This table holds calculated shear modulus, density and formation energy for 6 crystals that contain silicon. The calculations used PET-OMat-S and were run in UPET. The mean atomic mass in the table is not a result of the calculations. It follows from the formula of each crystal.

| crystal | mean atomic mass (u) | shear modulus (GPa) | density (g/cm³) | formation energy (eV/atom) |
|---|---|---|---|---|
| Hf2TaSi2Ge4 (C222) | 98 | 85.7 | 9.71 | −0.3802 |
| ZrTaCo4Si4 (Cmmm) | 62 | 92.2 | 7.83 | −0.6471 |
| CoNiW2Si8 (P2/m) | 59 | 67.8 | 6.81 | −0.1185 |
| RbLaSi4 (C222_1) | 56 | 23.9 | 3.90 | −0.1432 |
| Co2NiRuSi8 (I4/mmm) | 42 | 53.9 | 5.11 | −0.3933 |
| Sc3AlSi (Pm-3m) | 38 | 40.0 | 2.56 | −0.1326 |

Of the crystals in the table, ZrTaCo4Si4 has the highest shear modulus, at 92.2 GPa, and RbLaSi4 has the lowest shear modulus, at 23.9 GPa. Crystals with a higher density mostly have a higher shear modulus as well. An exception to this is Hf2TaSi2Ge4. Its density (9.71 g/cm³) is higher than that of ZrTaCo4Si4 (7.83 g/cm³), yet its shear modulus (85.7 GPa) is lower than the 92.2 GPa of ZrTaCo4Si4.